Calculated density, Debye temperature and shear modulus of crystals that contain copper

For this report, the density, Debye temperature and shear modulus of 19 crystals that contain copper were calculated with PET-OMAD-S using UPET, and the results are collected in the following table.

```
crystal        structure  density (g/cm³)  elastic Debye temperature (K)  shear modulus (GPa)
ZnNiCu2           P4/mmm              9.1                          395.2                   65
TiAl2Cu              R3m              4.6                          386.8                   37
ScCuAs2           P4/nmm              6.6                          374.8                   54
Cu2Ir              P-3m1             14.1                          358.3                   88
AlCuIr              Imma             12.2                          356.6                   76
Cu5Pt               P2/m             11.7                          314.7                   55
Hf3Cu4As2          P-62m             11.5                          298.5                   56
Y3ScCu4            Im-3m              6.1                          297.3                   35
YInCu2           Heusler              7.9                          277.9                   37
BaCu2O2         I4_1/amd              6.1                          241.1                   20
CuS          zinc blende              4.7                          235.0                   15
Cu2HgSnSeS3           Cm              6.0                          227.9                   21
La2Cu2SnPb         P-6m2              8.4                          223.5                   32
InCuSe2             P3m1              5.8                          207.3                   19
LiGa2CuTe4           I-4              5.4                          198.1                   17
Cu4I3Br            P-43m              5.9                          184.7                   15
TlCuSe2            I-42d              7.0                          183.0                   18
CuAgAu4Sn6            R3             10.6                          177.2                   23
CuAg3I4            P-43m              5.8                          118.2                    7
```

- Crystals with a higher density tend to have a higher shear modulus as well, although this is a general tendency and not a strict rule.
- An example that breaks the trend is TlCuSe2, whose density of 7.0 g/cm³ is higher than the 4.6 g/cm³ of TiAl2Cu, but whose shear modulus of 18 GPa is lower than the 37 GPa of TiAl2Cu.
- The two ends of the range of density are Cu2Ir, with the highest density of 14.1 g/cm³, and TiAl2Cu, with the lowest density of 4.6 g/cm³.